### Films that contain zirconium: density of states near the Fermi level and work function

We run VASP with LDA on 7 films that contain zirconium and report their calculated density of states near the Fermi level and work function in the table. A relaxation with PBE precedes these calculations and fixes the structures.

| crystal | crystal structure | film | DOS within 0.2 eV of the Fermi level (states/eV per atom) | work function (eV) |
|---|---|---|---|---|
| ZrTaC2(110) | P4/mmm | 6.9 Å | 0.3 | 3.674 |
| ZrTi2N3(001) | Immm | 9.3 Å | 0.4 | 3.751 |
| ZrHfH4(010) | C2/m | 3.5 Å | 0.5 | 3.192 |
| ZrVSi(100) | P4/nmm | 9.2 Å | 0.9 | 4.127 |
| Zr3Si2(100) | P4/mbm | 10.7 Å | 1.0 | 3.785 |
| Zr2CoP(010) | P2_1/m | 3.6 Å | 1.0 | 3.776 |
| Zr3Al(111) | Cu3Au type | 7.6 Å | 1.8 | 4.248 |

- The table places Zr3Al(111) at the top in density of states near the Fermi level, with 1.8 states/eV per atom, and ZrTaC2(110) at the bottom, with 0.3 states/eV per atom.
- Crystals with a larger work function mostly have a higher density of states near the Fermi level as well.
- An exception is ZrVSi(100), whose work function of 4.127 eV is larger than that of Zr2CoP(010) (3.776 eV), while its density of states near the Fermi level, 0.9 states/eV per atom, is lower than that of Zr2CoP(010), 1.0 states/eV per atom.